### Films that contain oxygen: band gap and mean nearest-neighbour distance

For 10 films that contain oxygen, this entry gives band gap and mean nearest-neighbour distance as obtained from PBE calculations in the unnamed plane-wave code.

| crystal | crystal structure | film | band gap (eV) | mean nearest-neighbour distance (Å) |
|---|---|---|---|---|
| LiNbO3(10-11) | R-3 | 13.0 Å | 3.703 | 1.903 |
| ZrO2(100) | P4_2/nmc | 3.6 Å | 3.592 | 1.994 |
| YTaO4(001) | P2_1 | 5.4 Å | 2.359 | 2.034 |
| Rb2SnO2(100) | P2_12_12_1 | 8.8 Å | 1.749 | 2.345 |
| SnO2(0001) | P3_221 | 6.4 Å | 1.461 | 2.000 |
| Zn3GeO4(11-20) | R3m | 5.1 Å | 1.389 | 1.899 |
| MgCd3O4(010) | Cm | 7.1 Å | 1.121 | 2.051 |
| Na3BiO4(100) | I-42m | 13.1 Å | 0.722 | 2.116 |
| VO2(100) | P4_2/mnm | 6.9 Å | 0.000 | 1.838 |
| IrO2(100) | rutile | 11.3 Å | 0.000 | 1.968 |

Sorting the table by mean nearest-neighbour distance does not bring the band gaps into any clear order.